## Table of ionisation energy, band gap, electron affinity and maximum atomic spin moment for single layers

The values in the following table are ionisation energy, band gap, electron affinity and maximum atomic spin moment for 8 single layers, all computed with HSE06 in Quantum ESPRESSO 7.5. These calculations start from structures relaxed earlier with PBEsol.

```
crystal     ionisation energy (eV)  band gap (eV)  electron affinity (eV)  max. spin moment of an atom (μB)
MnCdBr2Cl2                     7.6            4.1                    3.49                               4.5
MnCdCl4                        7.8            4.4                    3.40                               4.5
ScFeCl6                        8.7            3.1                    5.61                               4.1
CrFeBr6                        7.7            2.5                    5.17                               4.0
CrI3                           6.5            2.0                    4.49                               3.2
CrCoS2Br2                      6.6            1.4                    5.24                               2.8
TiCrCl6                        6.7            2.0                    4.64                               2.8
NiBr2                          7.1            2.7                    4.36                               1.5
```

Broadly, a larger band gap comes with a larger maximum atomic spin moment in this table, although the pattern is not strict. The tendency does not hold for NiBr2 and CrI3. Although NiBr2 has the larger band gap, 2.7 eV compared with 2.0 eV, its maximum atomic spin moment of 1.5 μB is smaller than the 3.2 μB of CrI3. Averaged over the 4 crystals that contain chlorine, the maximum atomic spin moment is 4.0 μB. For the rest it is 2.9 μB.